### Crystals that contain indium: effective hole mass and mean nearest-neighbour distance

Below are 8 crystals that contain indium. The effective hole mass and mean nearest-neighbour distance shown for them are r2SCAN results from VASP 6.6.1.

| crystal | hole mass (mₑ) | mean nearest-neighbour distance (Å) |
|---|---|---|
| InCuW2O8 (C2/c) | 1.968 | 1.8982 |
| Sc2AlInO6 (P-6m2) | 1.417 | 2.0008 |
| NaInO2 (I-42d) | 1.000 | 2.1315 |
| Li2AlInSe4 (I-4) | 0.583 | 2.4605 |
| InCdAsS (R3m) | 0.119 | 2.5735 |
| Al2GaInSb4 (R3m) | 0.112 | 2.6862 |
| AlGa2InSb2As2 (Cm) | 0.093 | 2.5349 |
| AlIn3Cu2Au2Te8 (C2) | 0.092 | 2.6531 |

Now compare the mean nearest-neighbour distance with the effective hole mass. Crystals whose mean nearest-neighbour distance is larger mostly have a smaller effective hole mass. This is a tendency, not a strict rule. Not every pair follows this. For InCdAsS, the mean nearest-neighbour distance is 2.5735 Å, above the 2.5349 Å of AlGa2InSb2As2. But the effective hole mass of InCdAsS is 0.119 mₑ, which is larger than the 0.093 mₑ of AlGa2InSb2As2. Al2GaInSb4 has the largest mean nearest-neighbour distance here, 2.6862 Å. InCuW2O8 has the smallest, 1.8982 Å.